## Crystals of space group R-3m: elastic constant C12 and elastic constant C33

The calculations cover 11 crystals of space group R-3m. They were run with MACE-MPA-0 in MACE. The table collects the resulting elastic constant C12 and elastic constant C33. Unlike the other columns, the mean atomic mass is not computed. It is taken from the formula.

```
crystal,C12 (GPa),mean atomic mass (u),C33 (GPa)
Ti2Co3Ir3,159.99,106.15,429
Si5PbN8,128.22,32.83,396
ErNbO2,174.46,73.04,378
MnFeCo3Ni3,122.62,57.96,373
Ba3Ta2O8,43.50,69.38,163
BeSnSe2,63.99,71.42,117
Ga2AsP,52.93,61.34,116
Fe3Bi3S8,27.01,75.07,109
Y4GaAgHg2,46.45,116.80,108
ScAgS2,51.84,54.24,75
Pb2SeS,27.25,131.36,66
```

Crystals with a higher elastic constant C12 mostly have a higher elastic constant C33 as well. This is a tendency, not a strict rule. An exception appears with Ga2AsP and Ba3Ta2O8. Of the two, Ga2AsP has the higher elastic constant C12: 52.93 GPa versus 43.50 GPa. Its elastic constant C33, however, is lower: 116 GPa versus 163 GPa. Likewise, compare ScAgS2 with Fe3Bi3S8. The elastic constant C12 of ScAgS2 is 51.84 GPa, and that of Fe3Bi3S8 is 27.01 GPa. The higher elastic constant C12 belongs to ScAgS2. The elastic constant C33 of ScAgS2 is nevertheless lower, with 75 GPa against 109 GPa. The 3 crystals that contain sulfur have a mean elastic constant C12 of 35.37 GPa. The others have a mean of 99.02 GPa.